### Crystals that contain aluminium and their formation energy and Poisson's ratio

For 8 crystals that contain aluminium we compute the formation energy and Poisson's ratio with PBE, using GPAW 26.7.0, and collect the results in the table below. Such calculations do not establish that all of these crystals can be made, and some of them have so far appeared only on paper.

| crystal | structure | formation energy (eV/atom) | Poisson's ratio |
|---|---|---|---|
| BaAl2P2 | P6_3/mmc | -0.6794 | 0.23 |
| AlGaInSb3 | P3m1 | -0.1439 | 0.27 |
| NbMnAlCo | F-43m | -0.3492 | 0.27 |
| AlIn2As3 | I-4m2 | -0.3133 | 0.27 |
| Li2AlTl | Heusler | -0.1330 | 0.28 |
| LaMgAlAu | F-43m | -0.4928 | 0.38 |
| NbAlW2 | Heusler | 0.1400 | 0.40 |
| YZnAlPd | F-43m | -0.6155 | 0.42 |

YZnAlPd shows the highest Poisson's ratio in the table (0.42), while BaAl2P2 shows the lowest (0.23). We find no clear connection between the formation energy and the Poisson's ratio of these crystals.